# Table of films that contain tin with their mean nearest-neighbour distance, minimum direct gap, ionisation energy and surface energy

The table lists the mean nearest-neighbour distance, minimum direct gap, ionisation energy and surface energy of 10 films that contain tin, calculated with PBE in the unnamed code.

| crystal | crystal structure | film | mean nearest-neighbour distance (Å) | minimum direct gap (eV) | ionisation energy (eV) | surface energy (J/m²) |
|---|---|---|---|---|---|---|
| SnF2(001) | P4_12_12 | 6.4 Å | 2.1689 | 3.150 | 5.614 | 0.31 |
| HfSnO4(010) | Cmmm | 13.8 Å | 2.0358 | 1.796 | 7.307 | 1.04 |
| SnPbTeS(11-20) | R3m | 4.4 Å | 2.7473 | 1.425 | 4.711 | 0.13 |
| SnSe2(110) | I-42d | 8.9 Å | 2.4977 | 1.272 | 6.116 | 0.41 |
| CdSnTe3(11-20) | R3m | 4.4 Å | 2.8611 | 1.180 | 5.032 | 0.01 |
| SnPbTe2(010) | C2/m | 9.2 Å | 3.0268 | 0.714 | 4.522 | 0.20 |
| SnO2(101) | rutile | 10.8 Å | 2.0503 | 0.629 | 7.237 | 1.38 |
| ZnSnN2(100) | Pca2_1 | 5.9 Å | 1.9703 | 0.588 | 5.074 | 1.02 |
| GeSnSb2Te5(010) | Cm | 12.4 Å | 2.8425 | 0.557 | 4.561 | 0.11 |
| SiGeSnN4(010) | P2_1/m | 7.9 Å | 1.7886 | 0.202 | 5.688 | 1.68 |

The smallest mean nearest-neighbour distance belongs to SiGeSnN4(010) (1.7886 Å), the largest mean nearest-neighbour distance to SnPbTe2(010) (3.0268 Å). When we move to crystals whose surface energy is higher, the mean nearest-neighbour distance mostly becomes smaller. Compare SnPbTe2(010) with GeSnSb2Te5(010): the surface energy is 0.20 J/m² for SnPbTe2(010) and 0.11 J/m² for GeSnSb2Te5(010), while the mean nearest-neighbour distance is 3.0268 Å and 2.8425 Å. So the crystal with the higher surface energy here has the larger mean nearest-neighbour distance.